**Lattice parameter c, density and mean nearest-neighbour distance for a set of crystals of space group P-4 that contain oxygen**

This table summarizes calculated values of lattice parameter c, density and mean nearest-neighbour distance for 12 crystals of space group P-4 that contain oxygen. Each value comes from MACE-MPA-0, as implemented in MACE.

```
crystal         c (Å)  density (g/cm³)  mean nearest-neighbour distance (Å)
Sr3CaHf2Sn2O12  8.269             6.65                                2.173
SrCa3Hf2Sn2O12  8.209             6.22                                2.155
Sr3CaTi2Pb2O12  8.292             6.17                                2.115
SrCa3Ti2Pb2O12  8.225             5.73                                2.097
La2Y2ScAl3O12   7.734             5.67                                2.011
Ba2Ca2HfTi3O12  8.078             5.65                                2.118
La2Y2Sc3AlO12   7.974             5.40                                2.077
HfSi3O8         7.894             3.02                                1.658
Si3SnO8         7.799             2.70                                1.660
Si3GeO8         7.469             2.47                                1.641
ScGaP2O8        7.816             2.34                                1.605
TiSi3O8         7.707             2.08                                1.645
```

A larger lattice parameter c generally goes along with a higher density in this set. Among the departures from this tendency is HfSi3O8. Its lattice parameter c of 7.894 Å exceeds the 7.734 Å of La2Y2ScAl3O12, whereas its density (3.02 g/cm³) is lower than the 5.67 g/cm³ found for La2Y2ScAl3O12. The 5 crystals that contain calcium have a mean lattice parameter c of 8.215 Å, compared with 7.770 Å for the rest. The lattice parameter c ranges from 7.469 Å for Si3GeO8 to 8.292 Å for Sr3CaTi2Pb2O12. With lattice parameters c of 7.734 Å and 7.707 Å, La2Y2ScAl3O12 and TiSi3O8 are almost alike in this respect, but their densities, 5.67 g/cm³ and 2.08 g/cm³, are clearly apart.